Using Quantum ESPRESSO with PBEsol, work function, band gap, surface energy and density of states near the Fermi level were computed for 12 films that contain oxygen, and these values make up the table below.

```
crystal,crystal structure,film,work function (eV),band gap (eV),surface energy (J/m²),DOS within 0.2 eV of the Fermi level (states/eV per atom)
LaTiO3(001),Pnma,8.3 Å,2.69,0.0,1.260,0.5
MnZnO2(11-20),P-6m2,7.1 Å,3.46,0.0,0.881,0.1
BaSrCuO3(010),Imm2,6.0 Å,3.23,0.0,0.971,0.3
InCu3O2(0001),R-3m,9.8 Å,4.64,0.0,0.171,0.1
La2BiO2(101),I4/mmm,11.6 Å,1.74,0.0,0.789,0.1
TiRuO4(100),P-42_1m,4.6 Å,6.18,0.0,1.378,1.1
IrO2(001),rutile,4.7 Å,4.83,0.0,2.928,1.0
LiOsO3(11-20),R3c,10.1 Å,5.30,0.0,1.421,0.5
Ti2O3(0001),R-3c,4.6 Å,3.35,0.0,1.295,0.6
NaLiTi2O4(010),C2/m,7.3 Å,2.13,0.0,1.352,0.3
OsO2(001),rutile,9.6 Å,4.15,0.0,2.247,0.4
HfTa2O6(11-20),P-3m1,3.6 Å,3.36,0.0,0.742,0.2
```

Of all entries, IrO2(001) shows the highest surface energy (2.928 J/m²), while InCu3O2(0001) shows the lowest (0.171 J/m²). Next, set density of states near the Fermi level against surface energy. On the whole, the crystals with a higher density of states near the Fermi level are those with a higher surface energy. Ti2O3(0001) runs against this trend. Its density of states near the Fermi level is higher than that of OsO2(001) (0.6 states/eV per atom against 0.4 states/eV per atom), yet its surface energy is lower (1.295 J/m² against 2.247 J/m²). Turning to LaTiO3(001) and NaLiTi2O4(010), we meet another exception. The density of states near the Fermi level is higher for LaTiO3(001) (0.5 states/eV per atom) than for NaLiTi2O4(010) (0.3 states/eV per atom), yet the surface energy of LaTiO3(001) is lower, at 1.260 J/m² compared with 1.352 J/m² for NaLiTi2O4(010).